The table covers 11 crystals of space group R-3m. Its columns give the volume per atom, elastic constant C11 and elastic constant C12, computed with MACE-MPA-0 in MACE.

| crystal | volume per atom (Å³) | C11 (GPa) | C12 (GPa) |
|---|---|---|---|
| ZnPb3Se4 | 27.0 | 44.12 | 61.60 |
| Cd2AsBr | 26.1 | 56.90 | 36.62 |
| Ta3Sb2 | 20.6 | 193.45 | 136.86 |
| ThB2C | 12.5 | 373.49 | 118.83 |
| Bi | 37.0 | 50.31 | 23.70 |
| Ca8ZnCdO10 | 13.6 | 186.88 | 81.06 |
| Cr7Mo6 | 13.7 | 286.37 | 145.63 |
| Cu5Pt | 15.6 | 86.43 | 86.36 |
| HgPbTe2 | 32.0 | 43.92 | 44.63 |
| CoAgAs4 | 18.7 | 117.74 | 82.76 |
| NiRuSi4 | 14.4 | 172.09 | 138.97 |

The largest volume per atom belongs to Bi, with 37.0 Å³. The smallest volume per atom belongs to ThB2C, with 12.5 Å³. Here volume per atom and elastic constant C11 mostly move in opposite directions. A larger volume per atom usually comes with a lower elastic constant C11. Compare Ta3Sb2 and Cu5Pt. Ta3Sb2 has the larger volume per atom, 20.6 Å³ against 15.6 Å³. But its elastic constant C11, 193.45 GPa, is higher than the 86.43 GPa of Cu5Pt.